Arsenic vacancies: defect formation energy and density of states near the Fermi level

The values below are calculated, not measured. They give the defect formation energy and density of states near the Fermi level of 8 arsenic vacancies, from PBE runs in VASP 6.6.1.

```
crystal   crystal structure                                      defect  defect formation energy (eV)  DOS within 0.4 eV of the Fermi level (states/eV per atom)
NiAs              NiAs type                As vacancy, cell of 31 atoms                           0.8                                                      0.611
In2SbAs                R-3m                As vacancy, cell of 27 atoms                           0.5                                                      0.469
WAs2                   C2/m  As vacancy (8-fold site), cell of 35 atoms                           1.9                                                      0.465
Nb2AsP                 Imm2                As vacancy, cell of 35 atoms                           3.7                                                      0.408
ScBAs2                   Cm  As vacancy (site 3 of 6), cell of 35 atoms                           3.4                                                      0.344
BaAg2As2             I4/mmm                As vacancy, cell of 24 atoms                           0.9                                                      0.342
Zr2As3P                  Pm  As vacancy (site 4 of 6), cell of 23 atoms                           2.4                                                      0.320
ZrAs2                  Pnma  As vacancy (8-fold site), cell of 23 atoms                          −0.1                                                      0.259
```

Knowing the density of states near the Fermi level of a crystal here does not tell us much about its defect formation energy. Compare the As vacancy in ScBAs2 with the As vacancy in BaAg2As2. Their density of states near the Fermi level is close, 0.344 states/eV per atom and 0.342 states/eV per atom. But the defect formation energy is 3.4 eV for the As vacancy in ScBAs2 and 0.9 eV for the As vacancy in BaAg2As2. The defect formation energy ranges from −0.1 eV for the As vacancy in ZrAs2 to 3.7 eV for the As vacancy in Nb2AsP.

We treat the defects as neutral. Atoms are exchanged with the pure elements in the energies given.